# Computed electron affinity, minimum direct gap and ionisation energy across films with (110) faces

Calculated with r2SCAN+D3(BJ)-ATM in the unnamed code, the electron affinity, minimum direct gap and ionisation energy of 12 films with (110) faces are collected in the table below.

| crystal | crystal structure | film | electron affinity (eV) | minimum direct gap (eV) | ionisation energy (eV) |
|---|---|---|---|---|---|
| HfSiO4(110) | I4_1/amd | 7.0 Å | 3.30 | 4.9 | 8.18 |
| K2NaAlF6(110) | Fm-3m | 11.5 Å | 1.45 | 6.4 | 7.88 |
| ThSiO4(110) | I4_1/amd | 12.6 Å | 2.49 | 4.8 | 7.29 |
| Cs2PtBr6(110) | Fm-3m | 11.3 Å | 5.05 | 1.6 | 6.58 |
| Bi2SeO6(110) | Ccce | 5.3 Å | 3.03 | 3.5 | 6.55 |
| AlCuSe2(110) | I-42d | 4.0 Å | 3.09 | 2.9 | 6.03 |
| KF(110) | rock salt | 15.0 Å | 0.41 | 5.5 | 5.93 |
| InAgSe2(110) | I-42d | 12.9 Å | 4.64 | 1.2 | 5.83 |
| CdGeAs2(110) | I-42d | 16.8 Å | 4.38 | 0.9 | 5.19 |
| ScInN2(110) | P4/mmm | 6.9 Å | 3.66 | 0.8 | 3.81 |
| C(110) | diamond | 13.8 Å, H-capped | 0.59 | 2.4 | 2.99 |
| K2O(110) | antifluorite | 6.7 Å | 1.24 | 1.4 | 2.57 |

In most pairs, the crystal with the larger minimum direct gap also has the higher ionisation energy. The tendency fails for KF(110) and Cs2PtBr6(110). Although KF(110) has the larger minimum direct gap, 5.5 eV against 1.6 eV, its ionisation energy of 5.93 eV is lower than the 6.58 eV of Cs2PtBr6(110). At 6.4 eV, the minimum direct gap of K2NaAlF6(110) is the largest in the set, and at 0.8 eV, that of ScInN2(110) is the smallest. The 3 crystals that contain potassium have a mean minimum direct gap of 4.4 eV, the others one of 2.6 eV.